## Computed ionisation energy, minimum direct gap and electron affinity of single layers

This table gives calculated values of the ionisation energy, minimum direct gap and electron affinity for 9 single layers. The calculations used LDA and were carried out in SIESTA 5.4.2. Structural relaxation preceded these calculations and was performed with PBEsol.

```
crystal      ionisation energy (eV)  minimum direct gap (eV)  electron affinity (eV)
Sb2Se3                        5.362                      0.9                     4.6
Pt3SnSe8                      5.797                      1.2                     4.9
Sb2Te3                        4.992                      0.8                     4.2
ScBiTe3                       4.681                      0.6                     4.1
WMoSe2S2                      5.884                      1.8                     4.1
Sb2S3                         5.481                      1.2                     4.4
Sb2As2Te5S                    4.709                      0.5                     4.3
Bi2Sb2Te5S                    5.165                      1.0                     4.5
Hf2Sn2Se5S3                   6.261                      1.2                     5.5
```

Among the crystals in the table, WMoSe2S2 has the largest minimum direct gap, at 1.8 eV, and Sb2As2Te5S has the smallest minimum direct gap, at 0.5 eV. The table shows a tendency for the minimum direct gap to increase along with the ionisation energy, such that crystals with a higher ionisation energy mostly have a larger minimum direct gap. Sb2Se3 and Bi2Sb2Te5S do not follow the tendency. The ionisation energy is 5.362 eV for Sb2Se3 and 5.165 eV for Bi2Sb2Te5S, so higher for Sb2Se3, while the minimum direct gap of Sb2Se3 (0.9 eV) is smaller than that of Bi2Sb2Te5S (1.0 eV). Among the crystals in the table, 4 contain tellurium. Their mean minimum direct gap is 0.7 eV, compared with 1.3 eV for the remainder.